**Calculated density and volume per atom of crystals of three elements**

The following table summarises density and volume per atom for 10 crystals of three elements. The values were computed in SevenNet 0.13.0 at the SevenNet-l3i5 level. Mean atomic masses are given for reference and were obtained from the formulae, not from the calculations.

```json
[
  {"crystal": "Zr2TiO6 (Immm)", "density (g/cm³)": 5.62, "volume per atom (Å³)": 10.7, "mean atomic mass (u)": 36.26},
  {"crystal": "Zn5HgSe6 (Pm)", "density (g/cm³)": 5.59, "volume per atom (Å³)": 24.8, "mean atomic mass (u)": 83.44},
  {"crystal": "Mg6ZnO7 (C2/m)", "density (g/cm³)": 3.94, "volume per atom (Å³)": 9.7, "mean atomic mass (u)": 23.09},
  {"crystal": "HfGeTe4 (Cmc2_1)", "density (g/cm³)": 6.63, "volume per atom (Å³)": 31.8, "mean atomic mass (u)": 126.92},
  {"crystal": "Ru3OsB8 (Amm2)", "density (g/cm³)": 8.77, "volume per atom (Å³)": 9.2, "mean atomic mass (u)": 48.33},
  {"crystal": "Fe2NiSi (F-43m)", "density (g/cm³)": 7.47, "volume per atom (Å³)": 11.0, "mean atomic mass (u)": 49.62},
  {"crystal": "Cs3Sb2I9 (P-3m1)", "density (g/cm³)": 4.20, "volume per atom (Å³)": 50.4, "mean atomic mass (u)": 127.45},
  {"crystal": "TaReAs3 (Cm)", "density (g/cm³)": 10.92, "volume per atom (Å³)": 18.0, "mean atomic mass (u)": 118.39},
  {"crystal": "Sn3PbO8 (Immm)", "density (g/cm³)": 7.29, "volume per atom (Å³)": 13.1, "mean atomic mass (u)": 57.61},
  {"crystal": "W3Si4Ge2 (C2/m)", "density (g/cm³)": 10.49, "volume per atom (Å³)": 14.2, "mean atomic mass (u)": 89.90}
]
```

At the ends of the range of the density stand TaReAs3 (10.92 g/cm³) and Mg6ZnO7 (3.94 g/cm³). Within this set, the density cannot be inferred from the mean atomic mass, as no clear relation between them is seen. Among the 3 crystals that contain oxygen, the density averages 5.62 g/cm³, against 7.72 g/cm³ among the others.